# Crystals of space group R-3m: maximum atomic spin moment and band gap

For 7 crystals of space group R-3m we tabulate the maximum atomic spin moment and band gap. These are computed results, obtained with LDA using CP2K 2026.2. The crystal structures had been relaxed beforehand with a different method, rev-vdW-DF2.

```
crystal,max. spin moment of an atom (μB),band gap (eV)
MnBi2Te4,4.6,0.4
MnCl2,4.8,1.7
FeCl2,3.6,0.0
CoCl2,2.5,0.0
NiI2,1.2,0.0
MnBi2S4,4.7,0.7
ZnNiO2,1.4,0.0
```

For the maximum atomic spin moment, the extremes are MnCl2 (4.8 μB) and NiI2 (1.2 μB), the former being the largest and the latter the smallest. There is a tendency, rather than a strict rule, for a larger band gap to accompany a larger maximum atomic spin moment.